The band gaps of crystals that contain silicon

For 9 crystals that contain silicon I calculated the band gaps with RPBE, running the calculations in SIESTA. The results are in the table that follows. Before these calculations, I relaxed the crystal structures with PBEsol. The mean atomic mass is not a result of the calculations. It follows from the formula.

| crystal | band gap (eV) | mean atomic mass (u) |
|---|---|---|
| Si3SnO8 (P3m1) | 3.3 | 27.58 |
| CoNiSiGe (P2_1) | 0.0 | 54.59 |
| ScZr3Hf4Si4Ge4 (Cm) | 0.0 | 89.72 |
| YFeSi (P4/nmm) | 0.0 | 57.61 |
| HfSi3O8 (P3m1) | 4.9 | 32.56 |
| HfCo6Si3Ge3 (P-6m2) | 0.0 | 64.17 |
| Si2GeO6 (C222) | 4.6 | 24.98 |
| Si3Sn (R3m) | 0.2 | 50.74 |
| SiGeO4 (C222_1) | 4.5 | 27.45 |

The mean band gap is 4.3 eV for the 4 crystals that contain oxygen and 0.0 eV for all other crystals here. A larger band gap usually goes with a lower mean atomic mass here. The tendency does not hold for HfSi3O8 and SiGeO4. The band gap of HfSi3O8 is 4.9 eV and that of SiGeO4 is 4.5 eV, but the mean atomic mass of HfSi3O8, 32.56 u, is higher than the 27.45 u of SiGeO4. Whether all of these crystals can be made is not something these calculations reveal, and some exist only on paper.